**Calculated lattice parameter b, band gap and volume per atom of crystals of space group Pnma**

The table below gives the lattice parameter b, band gap and volume per atom of 7 crystals of space group Pnma. All values were calculated with PBE+D3(BJ) in the unnamed code. Band gaps calculated with PBE+D3(BJ) are usually smaller than measured ones.

| crystal | b (Å) | band gap (eV) | volume per atom (Å³) |
|---|---|---|---|
| AsPO4 | 5.0614 | 4.674 | 12.88 |
| IrS2 | 3.5783 | 0.517 | 16.55 |
| WTeSe | 3.3868 | 0.805 | 22.38 |
| ScSbSe3 | 3.9430 | 0.974 | 23.23 |
| GaSbSe3 | 3.9535 | 0.771 | 26.61 |
| In2Se3 | 3.9408 | 0.814 | 29.59 |
| BiSI | 4.1581 | 1.731 | 29.86 |

No crystal in the table exceeds the lattice parameter b of AsPO4, which is 5.0614 Å, and none falls below that of WTeSe, which is 3.3868 Å. Crystals with a larger lattice parameter b mostly have a larger band gap as well. Compare GaSbSe3 with In2Se3. The lattice parameter b of GaSbSe3 is larger (3.9535 Å against 3.9408 Å), while its band gap is smaller (0.771 eV against 0.814 eV), contrary to the tendency. If we separate the 4 crystals that contain selenium from the rest, their mean lattice parameter b is 3.8060 Å, against 4.2659 Å for the rest.